Volume per atom and density calculated for crystals of space group I4_1/amd

The following table reports calculated volume per atom and density for 12 crystals of space group I4_1/amd, obtained with PBE in VASP. The mean atomic mass is determined by the composition and is therefore not an outcome of the calculations.

| crystal | volume per atom (Å³) | density (g/cm³) | mean atomic mass (u) |
|---|---|---|---|
| Ca | 42.7 | 1.559 | 40.1 |
| Na | 38.5 | 0.992 | 23.0 |
| Tl2Ge | 37.4 | 7.132 | 160.5 |
| CdCl | 29.3 | 4.184 | 73.9 |
| InP2 | 27.6 | 3.550 | 58.9 |
| La2O | 24.4 | 6.677 | 97.9 |
| ZrSi2 | 17.3 | 4.728 | 49.1 |
| Mo | 16.9 | 9.417 | 96.0 |
| NbP | 16.0 | 6.420 | 61.9 |
| RuSi4 | 15.6 | 4.552 | 42.7 |
| Ge2N | 14.3 | 6.148 | 53.1 |
| ScAlN2 | 10.2 | 4.086 | 25.0 |

The highest density in the table belongs to Mo (9.417 g/cm³) and the lowest density to Na (0.992 g/cm³). For the majority of entries, a crystal whose density is higher than that of another also has a higher mean atomic mass. Comparing RuSi4 and InP2 shows a deviation from this behaviour, since RuSi4 combines a higher density (4.552 g/cm³ against 3.550 g/cm³) with a mean atomic mass that is lower (42.7 u against 58.9 u). Because density is the ratio of mean atomic mass to volume per atom, InP2 can be less dense than RuSi4 while having the heavier atoms. Its atoms take up more room (27.6 Å³ compared with 15.6 Å³), and this fully explains the difference. A further exception concerns Ge2N and CdCl: Ge2N has the higher density (6.148 g/cm³ against 4.184 g/cm³), yet its mean atomic mass of 53.1 u is lower than the 73.9 u found for CdCl. The lower density of CdCl despite its heavier atoms follows from the room they occupy: the volume per atom is 29.3 Å³, against 14.3 Å³ for Ge2N. As density equals the mean atomic mass divided by the volume per atom, the larger volume outweighs the larger mass.